The following table presents the minimum direct gap and mean nearest-neighbour distance of 9 crystals of three elements, as calculated with r2SCAN using VASP. Of the quantities listed, the mean atomic mass alone is taken from the formula and not from the calculations.

```
crystal    structure  mean atomic mass (u)  minimum direct gap (eV)  mean nearest-neighbour distance (Å)
TiSiO4          P321                    23                      4.2                                1.694
Rb3NbO8        I-42m                    40                      3.5                                1.871
Ge3Sn3N8          C2                    49                      1.1                                1.888
Si5SnC6           Cm                    28                      2.9                                1.898
Mg2Cd3O5        Imm2                    47                      1.0                                2.052
CoAsS          P2_13                    55                      1.4                                2.286
SrHfS3          P4mm                    72                      1.7                                2.581
Zn3Hg2Te5      I-4m2                   124                      0.6                                2.710
Cs3ScBr6       Fm-3m                    92                      3.8                                3.044
```

The largest mean nearest-neighbour distance in the table belongs to Cs3ScBr6, with 3.044 Å. The smallest mean nearest-neighbour distance is that of TiSiO4, with 1.694 Å. In general, the mean atomic mass tends to be higher where the mean nearest-neighbour distance is larger. One deviation concerns Si5SnC6 and Rb3NbO8. The mean nearest-neighbour distance is larger for Si5SnC6, at 1.898 Å against 1.871 Å, but the mean atomic mass of Si5SnC6, 28 u, is lower than that of Rb3NbO8, 40 u.